Computed minimum direct gap and effective hole mass across crystals of 5 elements

Table of minimum direct gap and effective hole mass, calculated with optB88-vdW in SIESTA, covering 7 crystals of 5 elements. Geometries: taken from a prior relaxation with r2SCAN. The mean atomic mass needs no calculation beyond the formula.

```
crystal	structure	mean atomic mass (u)	minimum direct gap (eV)	hole mass (mₑ)
CsKAgSbCl6	F-43m	61	2.40	0.398
Ba4Y2ScInSe10	Cm	93	1.51	0.489
Ba4Y2ScGaSe10	Cm	91	1.19	0.492
Ba4Y2ScAlSe10	Cm	88	1.80	0.493
CsKLaAgCl6	F-43m	63	3.53	0.858
CsKScAgCl6	F-43m	54	3.24	0.866
Ba4Y2ScSbSe10	Cm	94	1.38	2.200
```

Between the effective hole mass and the mean atomic mass there is no clear connection in this set. Moving one element down its group gives Ba4Y2ScAlSe10 0.493 mₑ, Ba4Y2ScGaSe10 0.492 mₑ, Ba4Y2ScInSe10 0.489 mₑ, a drop in the effective hole mass at every step. Of all entries, Ba4Y2ScSbSe10 shows the largest effective hole mass (2.200 mₑ) and CsKAgSbCl6 the smallest (0.398 mₑ). Caution: some of these crystals exist only on paper, and the calculations cannot tell which of them can be made.